Using VASP, the minimum direct gap and lattice parameter a were calculated at the SCAN level for 9 crystals of space group P4mm that contain oxygen, and the values are summarised in the following table. The mean atomic mass is not a calculated quantity but follows directly from the chemical formula.

| crystal | minimum direct gap (eV) | a (Å) | mean atomic mass (u) |
|---|---|---|---|
| LiNbO3 | 2.98 | 3.93 | 29.57 |
| NaNbO3 | 2.89 | 3.94 | 32.78 |
| SrTiO3 | 2.68 | 3.90 | 36.70 |
| Sr2ZrTiO6 | 2.71 | 4.03 | 41.03 |
| CaTaNO2 | 2.73 | 3.82 | 53.41 |
| SrTaNO2 | 1.87 | 3.96 | 62.91 |
| CaZrPb2O6 | 1.93 | 4.13 | 64.17 |
| BaTaNO2 | 1.98 | 4.04 | 72.86 |
| CaHfPb2O6 | 1.98 | 4.10 | 72.90 |

A larger minimum direct gap is, on the whole, accompanied by a lower mean atomic mass. The comparison of CaHfPb2O6 with SrTaNO2 runs counter to this trend. Although CaHfPb2O6 has the larger minimum direct gap of the two (1.98 eV against 1.87 eV), its mean atomic mass is higher (72.90 u against 62.91 u). A further exception is CaTaNO2: its minimum direct gap of 2.73 eV is larger than that of SrTiO3 (2.68 eV), yet its mean atomic mass, 53.41 u, is higher than the 36.70 u found for SrTiO3. LiNbO3 shows the largest minimum direct gap (2.98 eV) and SrTaNO2 the smallest (1.87 eV).